# Formation energy, band gap and minimum optical phonon frequency calculated for crystals of four elements

The table lists the formation energy, band gap and minimum optical phonon frequency of 20 crystals of four elements, calculated with PBEsol in Quantum ESPRESSO 7.5.

| crystal | structure | formation energy (eV/atom) | band gap (eV) | min. optical phonon at Γ (cm⁻¹) |
|---|---|---|---|---|
| Li6BrClO2 | P4/mmm | -1.83 | 4.522 | 111.9 |
| Li6AsClO5 | F-43m | -1.90 | 3.797 | -101.6 |
| Li4VInO6 | Cm | -2.10 | 2.569 | 123.1 |
| MgGa2GeN4 | I-4 | -0.63 | 1.970 | 199.7 |
| YAl2InN4 | C2/m | -0.97 | 1.897 | 143.5 |
| CsGeI2Br | Pmmm | -1.07 | 1.382 | -66.4 |
| RbTiCuN2 | P-4m2 | -0.64 | 0.815 | 67.1 |
| Sc2AlGaN4 | R3m | -1.38 | 0.666 | 116.8 |
| BaAuTeF | P4/nmm | -1.87 | 0.643 | -36.9 |
| YSc2InN4 | Pmmm | -1.42 | 0.629 | 97.7 |
| NaHfCuN2 | P-4m2 | -0.66 | 0.316 | 74.8 |
| CaZnSbF | P4/nmm | -1.72 | 0.285 | 48.0 |
| TiAlCoAg | P4mm | -0.30 | 0.000 | 105.7 |
| Cd4TeSe2S | P3m1 | -0.50 | 0.000 | 23.1 |
| V2SiS2N2 | P-6m2 | -1.00 | 0.000 | 154.6 |
| Zr2HfCN2 | P-3m1 | -1.66 | 0.000 | 116.0 |
| CaScSiH | P-6m2 | -0.48 | 0.000 | 114.9 |
| InAgPdRe | F-43m | 0.52 | 0.000 | 105.8 |
| Cs2NbSbO6 | P4/mmm | -1.87 | 0.000 | -331.6 |
| Hf2TiC2N | P-3m1 | -1.33 | 0.000 | 107.1 |

Among these crystals, the minimum optical phonon frequency is highest for MgGa2GeN4, at 199.7 cm⁻¹, and lowest for Cs2NbSbO6, at -331.6 cm⁻¹. No clear link between the formation energy and the minimum optical phonon frequency is apparent in these data. A similar formation energy does not imply a similar minimum optical phonon frequency: Li6AsClO5 and Cs2NbSbO6 have -1.90 eV/atom and -1.87 eV/atom in the first, but -101.6 cm⁻¹ and -331.6 cm⁻¹ in the second. The band gaps obtained with PBEsol are typically smaller than those measured. Negative entries in the phonon table denote imaginary frequencies. Their presence indicates that the structure is not stable in this form.